Density, mean nearest-neighbour distance and maximum atomic spin moment of crystals of three elements

7 crystals of three elements were calculated with PBEsol in Quantum ESPRESSO. The table gives their density, mean nearest-neighbour distance and maximum atomic spin moment.

| crystal | structure | density (g/cm³) | mean nearest-neighbour distance (Å) | max. spin moment of an atom (μB) |
|---|---|---|---|---|
| TiFe2O4 | spinel | 5.012 | 1.910 | 3.370 |
| CoNi2Cu3 | Cm | 9.322 | 2.395 | 1.691 |
| MnFeSb | P4/nmm | 8.394 | 2.533 | 3.049 |
| Sc3FeC4 | Immm | 4.595 | 1.859 | 0.585 |
| Nb5VPt2 | P-4m2 | 11.520 | 2.597 | 0.348 |
| Ta2MnO6 | P4_2/mnm | 8.146 | 2.000 | 3.963 |
| FeRu2Sn | Heusler | 10.774 | 2.662 | 3.146 |

The density is highest for Nb5VPt2 at 11.520 g/cm³ and lowest for Sc3FeC4 at 4.595 g/cm³. Crystals with a larger mean nearest-neighbour distance mostly have a higher density as well. Compare MnFeSb with CoNi2Cu3: mean nearest-neighbour distance 2.533 Å and 2.395 Å, density 8.394 g/cm³ and 9.322 g/cm³. Here the larger mean nearest-neighbour distance comes with the lower density.